Calculated density of states near the Fermi level and density for a set of crystals that contain silicon

The following table summarizes calculated density of states near the Fermi level and density for 11 crystals that contain silicon. The calculations employed r2SCAN as implemented in the unnamed code.

```
crystal        structure  DOS within 0.2 eV of the Fermi level (states/eV per atom)  density (g/cm³)
TiNbSi             P-62m                                                      0.751            5.901
ThSi           NiAs type                                                      0.719            7.575
ThGaSi             I-4m2                                                      0.648            8.537
Ti3IrSi4              Pm                                                      0.489            6.489
ZrWMo2Si4           Pmm2                                                      0.455            7.668
Zr2CoNi2RuSi4       C222                                                      0.396            6.790
TiMoSiC3            P3m1                                                      0.396            4.762
Al7Si             P4/mmm                                                      0.378            2.880
Si3GeSn2            F222                                                      0.369            5.459
ZrTiSi2           P2_1/m                                                      0.271            4.976
Si3Sn                 C2                                                      0.122            3.963
```

The density of states near the Fermi level ranges from 0.122 states/eV per atom for Si3Sn to 0.751 states/eV per atom for TiNbSi. Crystals with a higher density of states near the Fermi level tend to have a higher density. This tendency is not without exceptions. Although TiNbSi has the higher density of states near the Fermi level (0.751 states/eV per atom against 0.455 states/eV per atom for ZrWMo2Si4), its density of 5.901 g/cm³ is lower than that of ZrWMo2Si4, 7.668 g/cm³. A comparable exception arises for TiMoSiC3 and Si3GeSn2. The higher density of states near the Fermi level belongs to TiMoSiC3 (0.396 states/eV per atom, compared with 0.369 states/eV per atom for Si3GeSn2), but the density of TiMoSiC3, 4.762 g/cm³, is lower than that of Si3GeSn2, 5.459 g/cm³.